### Computed density of states near the Fermi level and defect formation energy in platinum interstitials

The values in this table were calculated, not taken from elsewhere: density of states near the Fermi level and defect formation energy for 9 platinum interstitials, from PBE runs in VASP 6.6.1.

| crystal | crystal structure | defect | DOS within 0.4 eV of the Fermi level (states/eV per atom) | defect formation energy (eV) |
|---|---|---|---|---|
| Al3CuPt | P3m1 | Pt interstitial, cell of 31 atoms | 0.225 | -1.44 |
| Co2PtSi6 | Immm | Pt interstitial, cell of 37 atoms | 0.229 | 0.44 |
| Ni3PtSi4 | Pmc2_1 | Pt interstitial, cell of 33 atoms | 0.292 | 0.58 |
| SrPtSi | P2_13 | Pt interstitial, cell of 25 atoms | 0.295 | 1.04 |
| PtTe | R-3m | Pt interstitial, cell of 29 atoms | 0.467 | 1.14 |
| Pt4Si3Ge3 | P-6m2 | Pt interstitial, cell of 31 atoms | 0.339 | 1.48 |
| PtSi | Pnma | Pt interstitial, cell of 33 atoms | 0.243 | 3.14 |
| ZnPt5P | P4/mmm | Pt interstitial, cell of 29 atoms | 0.459 | 3.52 |
| Pt | fcc | Pt interstitial, cell of 28 atoms | 1.405 | 7.62 |

Of all the crystals in the table, the Pt interstitial in Pt came out with the highest defect formation energy, 7.62 eV, while the Pt interstitial in Al3CuPt came out with the lowest defect formation energy, -1.44 eV. There was a general tendency for a higher defect formation energy to go with a higher density of states near the Fermi level. The Pt interstitial in PtSi and the Pt interstitial in SrPtSi did not fit this. The defect formation energy of the Pt interstitial in PtSi was higher (3.14 eV against 1.04 eV), but its density of states near the Fermi level was lower, 0.243 states/eV per atom against 0.295 states/eV per atom. The energies refer to neutral defects, with the pure elements as the source and sink of atoms.